I calculated the density of states near the Fermi level and maximum atomic spin moment of 7 sheets that contain vanadium with LDA (VWN), using FLEUR MaX-R8.1, and the table lists the results. The structures used here had been relaxed beforehand with PBE+D3(BJ), not with the method of the calculations themselves.

```
crystal          form  DOS within 0.2 eV of the Fermi level (states/eV per atom)  max. spin moment of an atom (μB)
TiVTe4       2 layers                                                        0.7                              0.80
VAsBr        2 layers                                                        1.0                              0.00
HfVS4        2 layers                                                        0.6                              0.83
HfVTe4   single layer                                                        0.6                              1.32
TaVTe4   single layer                                                        0.7                              0.98
VSe2         4 layers                                                        0.8                              0.00
VTe2     single layer                                                        0.9                              0.28
```

A larger maximum atomic spin moment mostly goes with a lower density of states near the Fermi level in this table. The density of states near the Fermi level of TaVTe4 is higher than that of HfVS4 (0.7 states/eV per atom against 0.6 states/eV per atom), even though TaVTe4 has the larger maximum atomic spin moment (0.98 μB against 0.83 μB). The 4 crystals that contain tellurium have a mean maximum atomic spin moment of 0.84 μB. The others average 0.28 μB.